Calculated c-axis product of resistivity and mean free path and elastic constant C33 for crystals of space group P4/mmm that contain molybdenum

The table below lists c-axis product of resistivity and mean free path and elastic constant C33 for 12 crystals of space group P4/mmm that contain molybdenum. These are calculated values, obtained with PBEsol using the unnamed code.

```
crystal  c-axis product of resistivity and mean free path (×10⁻¹⁶ Ω m²)  C33 (GPa)
W3Mo                                                              7.640     535.47
CoMoSi4                                                          30.681     504.45
TaW2Mo                                                            9.672     486.30
Co2RuMo                                                           6.695     469.56
TaNbMo2                                                           6.689     415.20
AlRu2Mo                                                           8.131     388.87
HfMoSi4                                                          29.816     354.62
AlCo2Mo                                                          13.854     353.14
TiAlMo2                                                           5.463     337.56
Al2RhMo                                                           6.045     317.66
Cu2RuMo                                                          27.232     280.34
Ti2CuMo                                                           9.516     229.92
```

The elastic constant C33 is highest for W3Mo, with 535.47 GPa, and lowest for Ti2CuMo, with 229.92 GPa. In this table there is no clear relation between the c-axis product of resistivity and mean free path and the elastic constant C33. A similar c-axis product of resistivity and mean free path does not mean a similar elastic constant C33. TaW2Mo has 9.672 ×10⁻¹⁶ Ω m² and Ti2CuMo has 9.516 ×10⁻¹⁶ Ω m², yet the elastic constants C33 are 486.30 GPa and 229.92 GPa.